Below you'll find 10 films that contain tin with their work function and density of states near the Fermi level. These are calculated values. The method was PBEsol, run in VASP.

```
crystal,crystal structure,film,work function (eV),DOS within 0.2 eV of the Fermi level (states/eV per atom)
LaSn2(100),Cmmm,6.8 Å,3.733,0.942
ZrCo2Sn(110),Heusler,8.8 Å,4.044,0.746
LiCdSn(11-20),P6_3/mmc,9.6 Å,4.098,0.335
In3Hg2Sn5Bi5(100),–,"9 Å, Hg at the surface",4.101,0.460
Hf2Ti2Si6GeSn(100),–,"9 Å, Sn at the surface",4.109,0.552
CrSn2(0001),–,"7 Å, Cr at the surface",4.199,0.745
AuSn4(001),–,"10 Å, Sn at the surface",4.392,0.448
Ga2SnSb3(001),–,"9 Å, Ga at the surface",4.620,0.575
Au5Sn(10-10),R32,8.8 Å,4.875,0.291
Ge3Sn3S4O8(010),–,"7 Å, S at the surface",5.612,0.064
```

The density of states near the Fermi level ranges from 0.064 states/eV per atom for Ge3Sn3S4O8(010) to 0.942 states/eV per atom for LaSn2(100). Density of states near the Fermi level and work function mostly move in opposite directions. Where the density of states near the Fermi level is higher, the work function is usually smaller. Against this, Ga2SnSb3(001) has a higher density of states near the Fermi level than LiCdSn(11-20) (0.575 states/eV per atom against 0.335 states/eV per atom). Its work function, 4.620 eV, is larger than that of LiCdSn(11-20), 4.098 eV.